**Sheets that contain antimony and their calculated ionisation energy and electron affinity**

We used GPAW 26.7.0 with PBE0@PBE to calculate the ionisation energy and electron affinity of 8 sheets that contain antimony, and the table summarizes what came out. Each structure was first relaxed with PBE, and these calculations started from the result.

| crystal | ionisation energy (eV) | electron affinity (eV) |
|---|---|---|
| MgSbS3 | 7.3 | 4.24 |
| BiSbS3 | 6.6 | 4.82 |
| BiSbSe3 | 6.3 | 4.62 |
| Sb2TeSe2 | 6.1 | 4.31 |
| Sb2Se3 | 6.1 | 4.53 |
| BiSbTe3 | 5.8 | 4.07 |
| BiSb3Te6 | 5.7 | 3.98 |
| Ga3SbTe6 | 5.4 | 4.18 |

At one end of the range sits BiSbS3, whose electron affinity is 4.82 eV, and at the other end sits BiSb3Te6, with 3.98 eV. The electron affinity tends to follow the ionisation energy, being larger for most crystals whose ionisation energy is higher.

MgSbS3 and BiSbSe3 run against this tendency. Although the ionisation energy of MgSbS3 is higher, 7.3 eV as against 6.3 eV, its electron affinity (4.24 eV) is smaller than that of BiSbSe3 (4.62 eV). For the 4 crystals that contain tellurium, the mean electron affinity comes to 4.13 eV, and for the rest it comes to 4.55 eV.